Films that contain oxygen: calculated ionisation energy, band gap and electron affinity

The following table reports calculated values of the ionisation energy, band gap and electron affinity for 6 films that contain oxygen, obtained at the PBE+D3(BJ) level in CP2K. The crystal structures used here had previously been relaxed with r2SCAN.

| crystal | crystal structure | film | ionisation energy (eV) | band gap (eV) | electron affinity (eV) |
|---|---|---|---|---|---|
| K2O(110) | antifluorite | 6.7 Å | 2.6 | 1.0 | 1.575 |
| Ca4P2O(100) | I4/mmm | 4.5 Å | 3.1 | 1.3 | 1.797 |
| SrBiClO2(100) | Cmcm | 8.5 Å | 5.7 | 1.5 | 4.154 |
| Zn2CuAs2O8(001) | P-1 | 18.8 Å | 7.6 | 2.1 | 5.553 |
| Mg2Ge3O8(100) | C2/m | 9.7 Å | 5.5 | 3.2 | 2.304 |
| Si2N2O(110) | Cmc2_1 | 9.4 Å | 6.7 | 3.6 | 3.037 |

Of the crystals in the table, Zn2CuAs2O8(001) has the highest ionisation energy, at 7.6 eV, while K2O(110) has the lowest, at 2.6 eV. On the whole, the electron affinity and the ionisation energy rise together: where the electron affinity is larger, the ionisation energy is usually higher too. A counterexample is provided by SrBiClO2(100), whose electron affinity is larger than that of Si2N2O(110) (4.154 eV against 3.037 eV) while its ionisation energy is lower (5.7 eV against 6.7 eV).